## Calculated formation energy, Poisson's ratio, maximum zone-centre phonon frequency without LO shift and Debye temperature of crystals that contain gallium

Below are calculated values of the formation energy, Poisson's ratio, maximum zone-centre phonon frequency without LO shift and Debye temperature for 15 crystals that contain gallium. The method is PBEsol, and the program is VASP.

\begin{tabular}{lrrrrr}
\hline
crystal & structure & formation energy (eV/atom) & Poisson's ratio & max. phonon at Γ, no LO shift (cm⁻¹) & elastic Debye temperature (K) \\
\hline
Ga5As4P & R3m & -0.3255 & 0.2423 & 357.45 & 349.60 \\
Al2GaSbP2 & Imm2 & -0.3309 & 0.2701 & 412.92 & 380.61 \\
Sc2AlGaS6 & R3 & -1.3352 & 0.3581 & 355.05 & 359.80 \\
Al2GaBN4 & I-42m & -1.1123 & 0.2370 & 809.26 & 924.42 \\
GaIn2P3 & I-4m2 & -0.2470 & 0.2791 & 341.39 & 328.04 \\
GaN & zinc blende & -0.6212 & 0.2614 & 533.32 & 615.41 \\
YSc2GaN4 & P2/m & -1.4495 & 0.2436 & 657.16 & 680.21 \\
Ga2In3Sb2As3 & R3m & -0.1352 & 0.2906 & 242.82 & 233.70 \\
ScAl2Ga3N6 & P-4m2 & -1.0562 & 0.3126 & 771.95 & 601.61 \\
GaIn2P3 & P3m1 & -0.2386 & 0.2793 & 356.65 & 326.04 \\
ScAl2GaO6 & P-3m1 & -2.9311 & 0.2888 & 752.68 & 746.61 \\
Ga4InP5 & Cm & -0.3534 & 0.2526 & 375.54 & 397.63 \\
GaN & R-3m & -0.0934 & 0.2422 & 861.30 & 579.42 \\
YSc2GaN4 & Pmmm & -1.4806 & 0.2551 & 608.26 & 673.60 \\
NbGaPt & half-Heusler & -0.6080 & 0.3270 & 215.28 & 325.89 \\
\hline
\end{tabular}

Crystals with a higher Debye temperature mostly have a higher maximum zone-centre phonon frequency without LO shift as well. There are exceptions. YSc2GaN4 (P2/m) does not fit the pattern when set beside GaN (R-3m). Its Debye temperature is higher (680.21 K against 579.42 K). Its maximum zone-centre phonon frequency without LO shift is lower (657.16 cm⁻¹ against 861.30 cm⁻¹). If only the 6 crystals that contain nitrogen are counted, the mean maximum zone-centre phonon frequency without LO shift is 706.88 cm⁻¹. The other crystals give a mean of 378.86 cm⁻¹.